Calculations with optB86b-vdW in VASP 6.6.1 were carried out for 7 crystals that contain tin. The resulting minimum optical phonon frequency and formation energy are summarized in the table.

```
crystal	structure	min. optical phonon at Γ (cm⁻¹)	formation energy (eV/atom)
ThSn3	Cu3Au type	77	-0.50
Re3SnC	Pm-3m	-125	0.49
Co2NiSn	P4/mmm	106	0.01
NiAu2Sn	P4/mmm	21	-0.02
SiSn3C4	P-43m	137	0.53
NiCuPdSn	Pmmm	107	-0.24
NiPt2Sn	P4/mmm	73	-0.38
```

The highest formation energy in the table is found for SiSn3C4 (0.53 eV/atom), and the lowest formation energy for ThSn3 (-0.50 eV/atom). A clear correlation between minimum optical phonon frequency and formation energy is not found in the present data. In the table, negative phonon frequencies denote imaginary frequencies, which indicate that the structure is not stable in this form.